Using AM05 in VASP 6.6.1, we calculated the densities of states near the Fermi level of 11 crystals that contain zirconium, which the table below summarizes. Structural relaxation had been carried out with r2SCAN before the present calculations. The mean atomic mass is not a calculated result but follows directly from the chemical formula.

| crystal | DOS within 0.2 eV of the Fermi level (states/eV per atom) | mean atomic mass (u) |
|---|---|---|
| Zr3HfC3N (R3m) | 0.17 | 62.8 |
| ZrRuSi (P-62m) | 0.46 | 73.5 |
| Zr2TiMoN4 (I-4m2) | 0.57 | 47.8 |
| ZrPdTe2S2 (P2/m) | 0.32 | 86.2 |
| ZrTiTa2Si4 (Pmm2) | 0.50 | 76.7 |
| ZrHfTi2N4 (C2/m) | 0.40 | 52.7 |
| ZrNbPb2O6 (P4/mmm) | 0.44 | 69.5 |
| ZrTiNb2Si4 (Pmm2) | 0.51 | 54.7 |
| ZrTiCN (R3m) | 0.31 | 41.3 |
| ZrHf3N4 (Pm-3m) | 0.32 | 85.3 |
| Zr3C2 (P6_3/mmc) | 0.26 | 59.5 |

The density of states near the Fermi level spans from 0.17 states/eV per atom for Zr3HfC3N to 0.57 states/eV per atom for Zr2TiMoN4. In this table, the mean atomic mass and the density of states near the Fermi level vary largely independently of each other. Separating the 3 crystals that contain carbon from the rest gives a mean density of states near the Fermi level of 0.25 states/eV per atom for this group and 0.44 states/eV per atom for the remainder.